## Results for crystals of four elements: density and birefringence

The following table gives the density and birefringence of 10 crystals of four elements. Every value in it was calculated with PBEsol in VASP 6.6.1.

| crystal | structure | density (g/cm³) | birefringence, extraordinary less ordinary index |
|---|---|---|---|
| ScAl2B3N6 | P31m | 3.39 | -0.0649 |
| Sr2BBrN2 | R-3m | 3.83 | 0.0884 |
| Al2GaB3N6 | P3m1 | 4.00 | 0.0248 |
| Cs2NaScI6 | Fm-3m | 4.37 | 0.0000 |
| SrCaTi2O6 | P4mm | 4.55 | -0.0842 |
| ZrTiGe2O6 | I4mm | 4.79 | -0.0457 |
| LiTlGeF6 | F-43m | 5.17 | 0.0000 |
| Tl2AgBiCl6 | Fm-3m | 5.33 | 0.0000 |
| MgTaNbO6 | P4_2nm | 6.40 | 0.1045 |
| ZrTiPb2O6 | Fm-3m | 8.25 | 0.0000 |

If we sort the table by birefringence, SrCaTi2O6 comes at one end with -0.0842 and MgTaNbO6 at the other with 0.1045. I can make out no clear relation between density and birefringence in this table.